## Calculated bulk modulus, Poisson's ratio and transverse speed of sound of crystals of space group Amm2

For 12 crystals of space group Amm2, the table gives the bulk modulus, Poisson's ratio and transverse speed of sound obtained from MACE-MPA-0 calculations in MACE 0.3.16.

```
crystal,bulk modulus (GPa),Poisson's ratio,transverse speed of sound (km/s)
La2Ag3Pt3,73.46,0.365,1.384
La2Zn3Pt3,76.35,0.363,1.473
La3Rh3Sn2Sb,91.37,0.327,2.040
Mg3ZnTeS3,49.42,0.358,2.268
Al2Ga2Sb3P,53.89,0.283,2.472
MgSnSeC,70.05,0.321,2.478
TlSn2SbO6,104.68,0.296,2.558
BaSrTa2O6,120.75,0.307,2.562
Hf3Ta5N8,326.51,0.288,3.317
KTi2AlO6,76.16,0.304,3.673
TaV2CN2,328.96,0.326,3.747
Ti5NiSi2B,150.23,0.254,4.268
```

At 0.365, the Poisson's ratio of La2Ag3Pt3 is the highest in the set. That of Ti5NiSi2B, 0.254, is the lowest. Where the Poisson's ratio is higher, the transverse speed of sound is usually lower. With a Poisson's ratio of 0.326, TaV2CN2 exceeds Al2Ga2Sb3P (0.283) in this respect, yet the transverse speed of sound of TaV2CN2, 3.747 km/s, is higher than that of Al2Ga2Sb3P, 2.472 km/s. Nearly equal in Poisson's ratio, at 0.327 and 0.326, La3Rh3Sn2Sb and TaV2CN2 still differ clearly in transverse speed of sound, at 2.040 km/s and 3.747 km/s.